Calculated volume per atom, minimum direct gap and lattice parameter b of crystals of space group Pccn

Calculated with r2SCAN in VASP, the volume per atom, minimum direct gap and lattice parameter b of 6 crystals of space group Pccn are collected in the table below. From the formula alone follows the mean atomic mass, which is therefore not a calculated quantity.

```
crystal  volume per atom (Å³)  minimum direct gap (eV)  mean atomic mass (u)  b (Å)
SnO2                     18.1                      1.2                    50  10.02
Bi2O3                    17.9                      2.6                    93  12.65
Sb2O3                    16.8                      2.5                    58  12.41
GeO2                     16.1                      3.9                    35   8.77
Y2O3                     14.7                      3.7                    45  12.24
SiO2                     13.6                      6.3                    20   8.07
```

The mean atomic mass and the lattice parameter b tend to rise together: crystals with a higher mean atomic mass mostly show a larger lattice parameter b. Compare SnO2 and Y2O3. Although the mean atomic mass of SnO2 is higher (50 u against 45 u), its lattice parameter b (10.02 Å) is smaller than the 12.24 Å of Y2O3. The largest lattice parameter b in the table belongs to Bi2O3 (12.65 Å), the smallest to SiO2 (8.07 Å). For SiO2 8.07 Å, GeO2 8.77 Å, SnO2 10.02 Å, which differ only in one element taken further down its group, the lattice parameter b goes up at each step.